## Results for crystals of three elements: Fermi velocity and density of states near the Fermi level

For 10 crystals of three elements, the Fermi velocity and density of states near the Fermi level were calculated with PBEsol using Elk, and the results are given below. All structures used here had been relaxed beforehand with LDA. Unlike the other columns, the mean atomic mass was obtained from the formula alone.

| crystal | mean atomic mass (u) | mean Fermi velocity (×10⁵ m/s) | DOS within 0.2 eV of the Fermi level (states/eV per atom) |
|---|---|---|---|
| Li2CuAs (Heusler) | 38.09 | 6.01 | 0.29 |
| CdCuO2 (P3m1) | 51.99 | 1.87 | 0.74 |
| TiWC2 (R-3m) | 63.93 | 6.21 | 0.30 |
| Li2AuAs (Heusler) | 71.44 | 9.54 | 0.28 |
| Li2CuBi (Heusler) | 71.60 | 7.62 | 0.32 |
| TaNbC2 (P-6m2) | 74.47 | 3.48 | 0.79 |
| Li2AgBi (Heusler) | 82.68 | 7.66 | 0.30 |
| Zn2PdRu (Pmm2) | 84.56 | 3.71 | 0.70 |
| TaWC2 (R-3m) | 97.20 | 7.68 | 0.37 |
| Li2AuBi (Heusler) | 104.96 | 11.09 | 0.29 |

Li2AuBi had the highest Fermi velocity in the table (11.09 ×10⁵ m/s), and CdCuO2 had the lowest Fermi velocity (1.87 ×10⁵ m/s). A higher Fermi velocity generally went together with a lower density of states near the Fermi level. TaWC2 and Li2CuAs did not follow this tendency. TaWC2 had the higher Fermi velocity of the two (7.68 ×10⁵ m/s against 6.01 ×10⁵ m/s), but its density of states near the Fermi level of 0.37 states/eV per atom was higher than the 0.29 states/eV per atom of Li2CuAs.